This entry collects maximum atomic spin moment and density of states near the Fermi level for 15 crystals that contain copper. The values come from PBEsol calculations carried out in Quantum ESPRESSO.

```
crystal	max. spin moment of an atom (μB)	DOS within 0.2 eV of the Fermi level (states/eV per atom)
K2MnCuF6 (Fm-3m)	3.663	0.17
CrFeNiCu (P4mm)	2.333	1.01
Co5CuPt2 (P3m1)	1.929	0.86
CoCuPt (P3m1)	1.835	0.91
CoCu2Pt (R3m)	1.805	0.78
CoCu (P-3m1)	1.683	0.53
Cu3Ru5 (Im-3m)	1.134	1.46
KVCu3S4 (P-43m)	0.786	0.47
ZnCuSn2O6 (R3)	0.636	0.41
GaInCuO4 (R3m)	0.627	0.30
Ni2Cu2Rh (I4/mmm)	0.575	1.43
CuRu2Sn (Heusler)	0.344	1.40
Mg2Cu3O5 (I-4m2)	0.321	0.73
NiCu2Pt (Cm)	0.230	0.90
TiNbCu3 (I4mm)	0.164	0.60
```

Knowing the maximum atomic spin moment of a crystal in this set gives little indication of its density of states near the Fermi level. K2MnCuF6 has the largest maximum atomic spin moment in the table, at 3.663 μB, while TiNbCu3 has the smallest, at 0.164 μB.